This table covers 10 crystals of space group R3m that contain carbon. It shows formation energy, Debye temperature and elastic constant C13. Each value is a PET-OMat-S result from UPET 0.3.1.

```json
[
  {"crystal": "TaVC2", "formation energy (eV/atom)": 0.021, "elastic Debye temperature (K)": 366.0, "C13 (GPa)": 155},
  {"crystal": "ZrVSiC", "formation energy (eV/atom)": -0.514, "elastic Debye temperature (K)": 412.9, "C13 (GPa)": 113},
  {"crystal": "HfTaNb2C4", "formation energy (eV/atom)": -0.695, "elastic Debye temperature (K)": 586.7, "C13 (GPa)": 182},
  {"crystal": "HfNb4C2N3", "formation energy (eV/atom)": -0.938, "elastic Debye temperature (K)": 559.4, "C13 (GPa)": 213},
  {"crystal": "Si3Ge3PbC", "formation energy (eV/atom)": 0.367, "elastic Debye temperature (K)": 287.9, "C13 (GPa)": 46},
  {"crystal": "Si7Ge4C3", "formation energy (eV/atom)": 0.316, "elastic Debye temperature (K)": 482.4, "C13 (GPa)": 69},
  {"crystal": "Ti2Mo2C3", "formation energy (eV/atom)": -0.370, "elastic Debye temperature (K)": 545.8, "C13 (GPa)": 126},
  {"crystal": "TaVMoC2", "formation energy (eV/atom)": -0.432, "elastic Debye temperature (K)": 522.3, "C13 (GPa)": 179},
  {"crystal": "Ta2GaC", "formation energy (eV/atom)": -0.539, "elastic Debye temperature (K)": 393.4, "C13 (GPa)": 135},
  {"crystal": "TiCrSiC", "formation energy (eV/atom)": -0.408, "elastic Debye temperature (K)": 374.0, "C13 (GPa)": 122}
]
```

Of all the crystals here, HfNb4C2N3 has the highest elastic constant C13. Its value is 213 GPa. The lowest elastic constant C13 is that of Si3Ge3PbC, 46 GPa. As a rule, a higher formation energy goes with a lower elastic constant C13. Some crystals may not follow it. One exception is TaVC2 compared with ZrVSiC. The formation energy of TaVC2 is higher (0.021 eV/atom against -0.514 eV/atom). Its elastic constant C13, 155 GPa, is still higher than the 113 GPa of ZrVSiC.